## Table of effective hole mass and Poisson's ratio for crystals of four elements

Calculated effective hole mass and Poisson's ratio for 10 crystals of four elements. Method: r2SCAN. Code: unnamed code.

| crystal | structure | hole mass (mₑ) | Poisson's ratio |
|---|---|---|---|
| Mg4SiGeO8 | F-43m | 2.157 | 0.236 |
| MgIn4HgS8 | F-43m | 1.202 | 0.344 |
| Mg2SiSnN4 | I-4 | 1.098 | 0.274 |
| Ca3MgC4N8 | R-3m | 0.921 | 0.376 |
| Ti4NiPt3Ge4 | P-43m | 0.659 | 0.307 |
| Zr3TiNi4Ge4 | P-43m | 0.598 | 0.254 |
| HfTi2Pb3O9 | Cm | 0.577 | 0.306 |
| Ca2Mg4TeS5 | C2/m | 0.442 | 0.233 |
| Zn3Si2GeP6 | C2 | 0.267 | 0.239 |
| MgSiSbAs | I2_12_12_1 | 0.216 | 0.290 |

- In this table, effective hole mass does not track Poisson's ratio in any visible way.
- Largest value of effective hole mass is for Mg4SiGeO8 (2.157 mₑ). Smallest is for MgSiSbAs (0.216 mₑ).
- Mg4SiGeO8 and Zn3Si2GeP6 have nearly the same Poisson's ratio (0.236 and 0.239). Their effective hole masses differ clearly: 2.157 mₑ and 0.267 mₑ.

Some of these crystals exist only on paper. Whether all of them can be made is not shown by these calculations.